The table lists the bulk modulus and density of 14 crystals with the zinc-blende structure, calculated with AFQMC in the unnamed code with VASP 6.6.1. The mean atomic mass is obtained from the formula alone and is not an outcome of the calculations.

<table>
<tr><th>crystal</th><th>bulk modulus (GPa)</th><th>density (g/cm³)</th><th>mean atomic mass (u)</th></tr>
<tr><td>BP</td><td>170</td><td>2.98</td><td>20.9</td></tr>
<tr><td>BeO</td><td>225</td><td>2.99</td><td>12.5</td></tr>
<tr><td>AlN</td><td>209</td><td>3.23</td><td>20.5</td></tr>
<tr><td>MgSe</td><td>53</td><td>3.29</td><td>51.6</td></tr>
<tr><td>ScN</td><td>144</td><td>3.38</td><td>29.5</td></tr>
<tr><td>BN</td><td>389</td><td>3.51</td><td>12.4</td></tr>
<tr><td>AlAs</td><td>79</td><td>3.69</td><td>51.0</td></tr>
<tr><td>MgTe</td><td>40</td><td>3.78</td><td>76.0</td></tr>
<tr><td>SiGe</td><td>94</td><td>3.96</td><td>50.4</td></tr>
<tr><td>InP</td><td>77</td><td>4.80</td><td>72.9</td></tr>
<tr><td>GaSb</td><td>71</td><td>5.66</td><td>95.7</td></tr>
<tr><td>CdSe</td><td>58</td><td>5.66</td><td>95.7</td></tr>
<tr><td>PbTe</td><td>25</td><td>5.90</td><td>167.4</td></tr>
<tr><td>SnC</td><td>144</td><td>6.83</td><td>65.4</td></tr>
</table>

In most of the table, where the bulk modulus is higher, the mean atomic mass is lower. The tendency does not hold for InP and MgSe. The bulk modulus of InP, 77 GPa, is higher than that of MgSe, 53 GPa, but its mean atomic mass, 72.9 u, is higher than the 51.6 u of MgSe.